Each row holds one of 7 sheets that contain selenium, together with its work function and density of states near the Fermi level. The values come from optB86b-vdW calculations run in VASP. These calculations start from structures that had already been relaxed with PBE+D3(BJ).

```
crystal            form  work function (eV)  DOS within 0.2 eV of the Fermi level (states/eV per atom)
Zr3TaSe8       2 layers               5.229                                                        0.3
TiSnSe2S2      2 layers               6.057                                                        0.2
HfSnSe4    single layer               5.966                                                        0.2
NiSe           3 layers               5.022                                                        1.2
TiSe2          3 layers               5.516                                                        0.3
TaSnSe4    single layer               5.438                                                        0.4
NbSe2          3 layers               5.755                                                        0.9
```

As a tendency, work function drops as density of states near the Fermi level grows. Entries with a higher density of states near the Fermi level generally show a smaller work function. One exception is NbSe2: its density of states near the Fermi level is higher than that of Zr3TaSe8 (0.9 states/eV per atom against 0.3 states/eV per atom), yet its work function is larger, at 5.755 eV against 5.229 eV. Of the entries, 3 contain tin. Their mean work function is 5.820 eV, while the remaining crystals average 5.380 eV. At the top end of the work function range stands TiSnSe2S2 with 6.057 eV. The bottom end is NiSe with 5.022 eV.